Calculated substitution energy, distance to the site's neighbours, gap between filled and empty levels and change in volume per atom of molybdenum-doped crystals

Calculated values of the substitution energy, distance to the site's neighbours, gap between filled and empty levels and change in volume per atom follow for 8 molybdenum-doped crystals. The method is r2SCAN, and the program is the unnamed code.

| crystal | crystal structure | defect | substitution energy (eV) | mean distance to neighbours (Å) | gap between filled and empty levels (eV) | change in volume (%) |
|---|---|---|---|---|---|---|
| V2O5 | C2/c | Mo-doped, cell of 42 atoms | 0.977 | 1.7803 | 0.071 | 1.169 |
| KNbO3 | Amm2 | Mo-doped, cell of 30 atoms | 3.204 | 1.9546 | 0.000 | −2.064 |
| Y3TaO7 | Cmcm | Mo-doped, cell of 44 atoms | 3.956 | 1.9653 | 0.743 | −0.348 |
| YTaO4 | P2/c | Mo-doped, cell of 24 atoms | 3.898 | 2.0139 | 0.687 | −0.387 |
| Cu2O | Pn-3m | Mo-doped, cell of 48 atoms | 1.785 | 2.0929 | 0.273 | 1.326 |
| Na3SbSeS3 | R3m | Mo-doped, cell of 32 atoms | −0.600 | 2.2777 | 0.000 | −1.107 |
| GaP | zinc blende | Mo-doped, cell of 32 atoms | 2.420 | 2.3514 | 0.000 | 0.328 |
| ZnS | wurtzite | Mo-doped, cell of 36 atoms | 3.699 | 2.3589 | 0.766 | 0.543 |

A larger gap between filled and empty levels generally goes with a higher substitution energy. Compare Mo-doped V2O5 with Mo-doped KNbO3: the gap between filled and empty levels is 0.071 eV and 0.000 eV, so Mo-doped V2O5 has the larger gap between filled and empty levels. The substitution energy of Mo-doped V2O5 (0.977 eV) is nevertheless lower than that of Mo-doped KNbO3 (3.204 eV).

The defects are neutral, and their energies refer to atoms exchanged with the pure elements.